The table below gives the distance to the site's neighbours, change in volume per atom and density of states near the Fermi level for 8 point defects in crystals that contain sulfur. All values were obtained from r2SCAN calculations carried out in the unnamed code.

```
crystal,crystal structure,defect,mean distance to neighbours (Å),change in volume (%),DOS within 0.4 eV of the Fermi level (states/eV per atom)
CuAsS,Pnma,"P-doped, cell of 24 atoms",2.2442,-0.06,0.147
Cu3AsS4,I-42m,"I-doped, cell of 32 atoms",2.7149,3.43,0.299
TiS,WC type,"V-doped, cell of 36 atoms",2.4494,-0.61,0.314
TiNbS4,Cmmm,"N-doped, cell of 24 atoms",1.9956,-1.67,0.366
Nb4PC2S,P-6m2,"N-doped, +2.4% biaxial strain in the (0001) plane, cell of 32 atoms",2.2412,-0.22,0.385
LuS,rock salt,"Y-doped, cell of 32 atoms",2.7257,0.63,0.390
ScS,rock salt,"Se-doped, cell of 32 atoms",2.7222,1.00,0.541
Cu2PS4,I-42m,"Sb-doped, cell of 56 atoms",2.3656,0.62,0.694
```

In general, the change in volume per atom increases with the distance to the site's neighbours, so that a larger distance to the site's neighbours mostly goes along with a larger change in volume per atom. Comparing V-doped TiS and P-doped CuAsS shows a deviation from this behaviour, since V-doped TiS combines a larger distance to the site's neighbours (2.4494 Å against 2.2442 Å) with a change in volume per atom that is smaller (-0.61 % against -0.06 %). The largest distance to the site's neighbours in the table belongs to Y-doped LuS (2.7257 Å) and the smallest distance to the site's neighbours to N-doped TiNbS4 (1.9956 Å). Although the distance to the site's neighbours is almost identical for I-doped Cu3AsS4 (2.7149 Å) and Se-doped ScS (2.7222 Å), the change in volume per atom differs markedly, at 3.43 % and 1.00 %, respectively.